The table lists 14 point defects in crystals that contain arsenic. For each one it gives the distance to the site's neighbours and change in volume per atom. All values were calculated with PBE in CP2K.

| crystal | crystal structure | defect | mean distance to neighbours (Å) | change in volume (%) |
|---|---|---|---|---|
| In4As3P | Pmm2 | 16.7% Te | 2.9470 | 4.9 |
| SbAs2Te3 | P3m1 | P-doped, cell of 36 atoms | 2.9371 | -0.6 |
| Ca2AsCl | P3m1 | Ag-doped, +1.5% biaxial strain in the (0001) plane, cell of 36 atoms | 2.9155 | 0.7 |
| AlInBiAs | R3m | 25% Se | 2.7419 | -1.7 |
| AlAs | rock salt | 12.5% Zn | 2.6768 | 0.3 |
| NbAs2 | C2/m | 4.17% Si | 2.6620 | -0.4 |
| NiIrAs | P4/nmm | 25% Cu | 2.6524 | 1.7 |
| Al2AsP | R3m | 14.3% Sn | 2.6160 | 2.1 |
| Ta2Nb2AsP3 | Cm | 16.7% Hf | 2.6037 | 0.9 |
| Sr2AgPtAs2 | P-6m2 | Au-doped, cell of 24 atoms | 2.5481 | 0.0 |
| K2NiAs2 | C2/c | Cu-doped, cell of 30 atoms | 2.4969 | 0.4 |
| RbHg4As3 | P4/mmm | 16.7% Se | 2.4491 | 5.0 |
| NaFeAs | P4/nmm | Co-doped, cell of 24 atoms | 2.3652 | -0.1 |
| GaAs | wurtzite | 25% C | 2.1710 | -13.5 |

There is no obvious pattern between the distance to the site's neighbours and the change in volume per atom in these data. The distance to the site's neighbours ranges from 2.1710 Å for GaAs with 25% C up to 2.9470 Å for In4As3P with 16.7% Te.